### Calculated values: band gap and formation energy of crystals of space group C2/m

The table below lists band gap and formation energy for 9 crystals of space group C2/m, calculated with PBEsol in ABINIT 10.8.3. The mean atomic mass is not a calculated result. It follows directly from the formula.

```
crystal	band gap (eV)	formation energy (eV/atom)	mean atomic mass (u)
Sc2Si2O7	4.450	-3.260	23.5
NaLiMgGeO4	3.090	-2.091	23.9
Li3Co2AuO6	0.000	-1.232	36.0
Zr2TiSnS8	0.000	-1.178	50.5
HfSnO4	3.308	-2.599	60.2
BiSbS3	0.000	0.126	85.4
BiSbSe3	0.000	-0.003	113.5
BiSbTe3	0.000	-0.013	142.7
HgPb4Te5	0.000	-0.285	166.7
```

Formation energy ranges from −3.260 eV/atom for Sc2Si2O7 to 0.126 eV/atom for BiSbS3. In most cases, the crystal with the larger band gap has the lower formation energy. For BiSbS3 0.126 eV/atom, BiSbSe3 −0.003 eV/atom, BiSbTe3 −0.013 eV/atom, where one element moves down its group, each step gives a smaller value of formation energy. The calculated band gaps here are from PBEsol, which usually underestimates them compared with measurement.